Here are 8 films with (001) faces with their ionisation energy, electron affinity and minimum direct gap. The values come from HSE06 calculations run in VASP. These runs start from structures that PBEsol had already relaxed.

| crystal | crystal structure | film | ionisation energy (eV) | electron affinity (eV) | minimum direct gap (eV) |
|---|---|---|---|---|---|
| KSbO2(001) | C2/c | 11.5 Å | 5.16 | 2.29 | 2.9 |
| CaTe(001) | rock salt | 12.6 Å | 5.14 | 2.62 | 2.5 |
| PbS(001) | rock salt | 17.7 Å | 4.69 | 3.23 | 1.5 |
| InAuCl2(001) | – | 9 Å, Au at the surface | 6.90 | 3.26 | 4.1 |
| PbTe(001) | rock salt | 19.3 Å | 4.88 | 3.48 | 1.4 |
| TiO2(001) | P4_2/mnm | 7.4 Å | 6.65 | 3.56 | 3.2 |
| TiGeO4(001) | P2_1/c | 4.9 Å | 8.27 | 4.06 | 4.3 |
| ScAlInN3(001) | – | 10 Å, Al at the surface | 5.46 | 4.49 | 1.0 |

Crystals with a higher ionisation energy mostly have a larger minimum direct gap as well, though not in every case. This does not hold for ScAlInN3(001) and CaTe(001), though: the ionisation energy of ScAlInN3(001) is higher (5.46 eV compared with 5.14 eV), yet its minimum direct gap is smaller than that of CaTe(001) (1.0 eV compared with 2.5 eV). Of all the crystals here, ScAlInN3(001) has the smallest minimum direct gap, 1.0 eV, and TiGeO4(001) the largest, 4.3 eV.